We calculate density and mean nearest-neighbour distance for 16 crystals of space group Imm2 that contain oxygen with MACE-MPA-0, using MACE, and list them below. The calculations do not produce the mean atomic mass. The formula determines it.

```json
[
  {"crystal": "KLaRu2O6", "mean atomic mass (u)": 48, "density (g/cm³)": 6.33, "mean nearest-neighbour distance (Å)": 2.097},
  {"crystal": "Zr2SiGeO8", "mean atomic mass (u)": 34, "density (g/cm³)": 5.11, "mean nearest-neighbour distance (Å)": 1.881},
  {"crystal": "MgHfAl2O6", "mean atomic mass (u)": 35, "density (g/cm³)": 5.98, "mean nearest-neighbour distance (Å)": 1.914},
  {"crystal": "Zn3CdSn2O8", "mean atomic mass (u)": 48, "density (g/cm³)": 6.28, "mean nearest-neighbour distance (Å)": 2.081},
  {"crystal": "LiNO2", "mean atomic mass (u)": 13, "density (g/cm³)": 2.05, "mean nearest-neighbour distance (Å)": 1.507},
  {"crystal": "Ca3MgCdO5", "mean atomic mass (u)": 34, "density (g/cm³)": 4.26, "mean nearest-neighbour distance (Å)": 2.308},
  {"crystal": "La2Tl2Sb2O", "mean atomic mass (u)": 135, "density (g/cm³)": 7.74, "mean nearest-neighbour distance (Å)": 2.730},
  {"crystal": "Zn3SeO2", "mean atomic mass (u)": 51, "density (g/cm³)": 5.56, "mean nearest-neighbour distance (Å)": 2.089},
  {"crystal": "Al4AgAu3O8", "mean atomic mass (u)": 58, "density (g/cm³)": 8.41, "mean nearest-neighbour distance (Å)": 1.987},
  {"crystal": "HfSi2SnO8", "mean atomic mass (u)": 40, "density (g/cm³)": 6.46, "mean nearest-neighbour distance (Å)": 1.821},
  {"crystal": "BaCaZr2O6", "mean atomic mass (u)": 46, "density (g/cm³)": 5.22, "mean nearest-neighbour distance (Å)": 2.202},
  {"crystal": "SrZrAl2O6", "mean atomic mass (u)": 33, "density (g/cm³)": 5.13, "mean nearest-neighbour distance (Å)": 1.975},
  {"crystal": "Zn3TeO2", "mean atomic mass (u)": 59, "density (g/cm³)": 6.01, "mean nearest-neighbour distance (Å)": 2.130},
  {"crystal": "HfNbGeO6", "mean atomic mass (u)": 49, "density (g/cm³)": 7.68, "mean nearest-neighbour distance (Å)": 2.132},
  {"crystal": "SrHfAl2O6", "mean atomic mass (u)": 42, "density (g/cm³)": 6.51, "mean nearest-neighbour distance (Å)": 1.970},
  {"crystal": "Zr2Si3O10", "mean atomic mass (u)": 28, "density (g/cm³)": 1.68, "mean nearest-neighbour distance (Å)": 1.706}
]
```

- Crystals with a higher density tend to have a higher mean atomic mass as well.
- Compare HfSi2SnO8 with Zn3SeO2: the density of HfSi2SnO8 is higher at 6.46 g/cm³ (against 5.56 g/cm³), but its mean atomic mass of 40 u is lower than the 51 u of Zn3SeO2.
- Density is mean atomic mass over volume per atom. The atoms of Zn3SeO2 are heavier than those of HfSi2SnO8, but they also take up more room, 15.28 Å³ against 10.31 Å³. That is why Zn3SeO2 ends up less dense.
- The crystals La2Tl2Sb2O and HfNbGeO6 have nearly the same density, 7.74 g/cm³ and 7.68 g/cm³, but clearly different mean atomic masses, 135 u and 49 u.
- The density is highest for Al4AgAu3O8, at 8.41 g/cm³, and lowest for Zr2Si3O10, at 1.68 g/cm³.
- Averaged over the 4 crystals that contain zirconium, the density is 4.29 g/cm³. The others average 6.11 g/cm³.